Band gap, electron affinity and ionisation energy of films that contain gallium

Calculated values of the band gap, electron affinity and ionisation energy for 19 films that contain gallium are collected in the table. The calculations used WC in GPAW. The crystal structures were relaxed beforehand with r2SCAN, a different method from the one used for these values.

<table>
<tr><th>crystal</th><th>crystal structure</th><th>film</th><th>band gap (eV)</th><th>electron affinity (eV)</th><th>ionisation energy (eV)</th></tr>
<tr><td>GaIn2SbAs2(010)</td><td>Imm2</td><td>19.3 Å</td><td>0.3</td><td>4.26</td><td>4.6</td></tr>
<tr><td>GaTlSe2(100)</td><td>I4/mcm</td><td>11.9 Å</td><td>0.7</td><td>4.94</td><td>5.6</td></tr>
<tr><td>AlGaSbAs(11-20)</td><td>R3m</td><td>8.3 Å</td><td>0.8</td><td>4.09</td><td>4.9</td></tr>
<tr><td>GaAs(110)</td><td>zinc blende</td><td>12.1 Å</td><td>0.9</td><td>4.06</td><td>4.9</td></tr>
<tr><td>Ga5As2P3(100)</td><td>C2</td><td>17.5 Å</td><td>1.1</td><td>3.71</td><td>4.8</td></tr>
<tr><td>Ga3In2Sb5(100)</td><td>Imm2</td><td>4.4 Å</td><td>1.1</td><td>3.67</td><td>4.7</td></tr>
<tr><td>Ga2In3As5(100)</td><td>Imm2</td><td>8.4 Å</td><td>1.1</td><td>3.84</td><td>4.9</td></tr>
<tr><td>GaIn2P3(010)</td><td>Imm2</td><td>12.1 Å</td><td>1.1</td><td>3.92</td><td>5.0</td></tr>
<tr><td>Ga2InAs2P(100)</td><td>Imm2</td><td>8.1 Å</td><td>1.1</td><td>3.98</td><td>5.1</td></tr>
<tr><td>Ga3AsN2(110)</td><td>Cmc2_1</td><td>10.3 Å</td><td>1.2</td><td>4.23</td><td>5.4</td></tr>
<tr><td>GaSb(10-10)</td><td>wurtzite</td><td>3.7 Å</td><td>1.2</td><td>3.79</td><td>5.0</td></tr>
<tr><td>Ga5Sb3As2(100)</td><td>Imm2</td><td>4.2 Å</td><td>1.2</td><td>3.69</td><td>4.9</td></tr>
<tr><td>GaInP2(11-20)</td><td>P3m1</td><td>10.0 Å</td><td>1.4</td><td>3.93</td><td>5.3</td></tr>
<tr><td>GaCuS2(110)</td><td>I-42d</td><td>7.5 Å</td><td>1.5</td><td>3.92</td><td>5.4</td></tr>
<tr><td>Ga2InP3(110)</td><td>Cmc2_1</td><td>7.7 Å</td><td>1.8</td><td>3.76</td><td>5.5</td></tr>
<tr><td>GaInAsN(11-20)</td><td>P3m1</td><td>3.8 Å</td><td>1.9</td><td>3.40</td><td>5.3</td></tr>
<tr><td>Ga2AsN(11-20)</td><td>R3m</td><td>3.6 Å</td><td>2.2</td><td>3.17</td><td>5.4</td></tr>
<tr><td>GaAlN2(100)</td><td>Pca2_1</td><td>13.6 Å</td><td>2.2</td><td>3.45</td><td>5.7</td></tr>
<tr><td>Ga2PN(11-20)</td><td>P3m1</td><td>3.5 Å</td><td>2.3</td><td>3.19</td><td>5.5</td></tr>
</table>

In most cases, a crystal with a larger electron affinity has a smaller band gap. GaCuS2(110) goes against this tendency. Its electron affinity is larger than that of Ga3In2Sb5(100) (3.92 eV against 3.67 eV), yet its band gap, 1.5 eV, is larger than the 1.1 eV of Ga3In2Sb5(100). Although GaIn2SbAs2(010) and Ga3AsN2(110) match closely in electron affinity, at 4.26 eV and 4.23 eV, their band gap is clearly different, 0.3 eV against 1.2 eV. A mean band gap of 2.0 eV is found for the 5 crystals that contain nitrogen, and one of 1.1 eV for the others. The band gap ranges from 0.3 eV for GaIn2SbAs2(010) to 2.3 eV for Ga2PN(11-20).